For this report, 13 crystals of space group Amm2 were studied. Their shear modulus, maximum zone-centre phonon frequency without LO shift and mean nearest-neighbour distance, as calculated with PET-OMat-S in UPET, are shown in the table.

| crystal | shear modulus (GPa) | max. phonon at Γ, no LO shift (cm⁻¹) | mean nearest-neighbour distance (Å) |
|---|---|---|---|
| Cr2WB3 | 181 | 856 | 2.00 |
| Hf2Co4Si3Ge | 91 | 493 | 2.36 |
| Mn2Fe5Ni | 65 | 304 | 2.44 |
| Fe4Co2NiPt | 48 | 272 | 2.48 |
| Al5CoNi3Ru | 74 | 395 | 2.50 |
| Al3CoCuRu | 69 | 370 | 2.52 |
| Fe5NiGeSn | 54 | 285 | 2.53 |
| Co3Cu3Sb2 | 47 | 236 | 2.56 |
| HfTiOs2As2 | 57 | 289 | 2.57 |
| TiAl4Ni | 69 | 369 | 2.60 |
| W3MoSi7Ge | 153 | 425 | 2.61 |
| Zr3Ta3Ga4 | 89 | 275 | 2.65 |
| In7Au4Bi | 14 | 133 | 2.88 |

Of the crystals in the table, Cr2WB3 has the highest shear modulus, at 181 GPa, and In7Au4Bi has the lowest shear modulus, at 14 GPa. Crystals with a higher shear modulus mostly have a higher maximum zone-centre phonon frequency without LO shift as well, although this is a tendency and not a strict rule. An exception is Zr3Ta3Ga4: its shear modulus is higher than that of Mn2Fe5Ni (89 GPa against 65 GPa), yet its maximum zone-centre phonon frequency without LO shift is lower (275 cm⁻¹ against 304 cm⁻¹).